For 13 crystals that contain gallium I calculated the band gaps with revPBE+D3(BJ), using CP2K. The results are in the table. I used structures that had been relaxed beforehand with PBEsol. The mean atomic mass was not a result of the calculations but followed from the formula.

```
crystal,structure,band gap (eV),mean atomic mass (u)
AlGa5PN5,P3m1,0.00,39.72
AlGaInSb2As,C2,0.29,88.33
AlGaInSb3,Imm2,0.29,96.13
KGaTeS,R3m,0.78,67.12
GaCu2BTe4,I-4,0.80,89.75
NaGaTeS,R3m,1.00,63.09
Al3GaInAs5,Imm2,1.03,64.01
InGaZnO4,R3m,1.35,44.85
GaP,wurtzite,1.45,50.35
LiGaTeS,R3m,1.54,59.08
Al4GaInN6,P3m1,1.58,31.38
AlGa2N3,Cm,2.52,34.74
Al4GaN5,R3m,3.00,24.77
```

Of all the crystals in the table, Al4GaN5 came out with the largest band gap, 3.00 eV, while AlGa5PN5 came out with the smallest band gap, 0.00 eV. The mean atomic mass and the band gap tended to move in opposite directions: where the mean atomic mass was higher, the band gap was mostly smaller.

One exception was Al3GaInAs5: its mean atomic mass was higher than that of AlGa5PN5 (64.01 u against 39.72 u), yet its band gap was larger (1.03 eV against 0.00 eV). Down one group, the band gap decreased at each step, as the series LiGaTeS 1.54 eV, NaGaTeS 1.00 eV, KGaTeS 0.78 eV showed. Measured band gaps are usually larger than those calculated with revPBE+D3(BJ).